# Table of effective electron mass, volume per atom and band gap for crystals that contain gallium

For 15 crystals that contain gallium, we report the effective electron mass, volume per atom and band gap as obtained from calculations with r2SCAN, run in the unnamed code.

| crystal | structure | electron mass (mₑ) | volume per atom (Å³) | band gap (eV) |
|---|---|---|---|---|
| AlGa3O6 | R3 | 0.30 | 9.34 | 4.2 |
| SrHfGa2O6 | Imm2 | 0.50 | 11.18 | 3.8 |
| Ga3InO6 | R3 | 0.23 | 10.35 | 2.9 |
| ZnAlGaSe4 | I-4 | 0.20 | 24.21 | 2.5 |
| ScGa2BN4 | P3m1 | 0.78 | 10.83 | 2.5 |
| YGa3N4 | Cm | 0.18 | 12.99 | 1.7 |
| YGa2N3 | P2_1/m | 0.26 | 13.00 | 1.6 |
| Ga3InN4 | Cm | 0.14 | 12.38 | 1.4 |
| YGa2InN4 | Cm | 0.14 | 11.92 | 1.2 |
| Al3GaSbAs2P | Pm | 0.14 | 23.74 | 0.9 |
| GaInAg2O4 | C2/m | 0.32 | 13.33 | 0.8 |
| Al2GaSb2As | Imm2 | 0.17 | 27.04 | 0.8 |
| GaBP2 | Pmc2_1 | 0.31 | 15.61 | 0.5 |
| Ga6Sb4AsP | Cm | 0.04 | 26.18 | 0.4 |
| GaAuS2 | I-42d | 0.08 | 21.15 | 0.4 |

The volume per atom ranges from 9.34 Å³ for AlGa3O6 up to 27.04 Å³ for Al2GaSb2As. A larger volume per atom mostly goes together with a smaller band gap in this set, with some exceptions. One departure from this trend is ZnAlGaSe4: its volume per atom of 24.21 Å³ is larger than that of YGa2InN4 (11.92 Å³), yet its band gap, 2.5 eV, is larger than the 1.2 eV of YGa2InN4.

The calculations say nothing about whether each of these crystals can be made, and a number of them exist only on paper.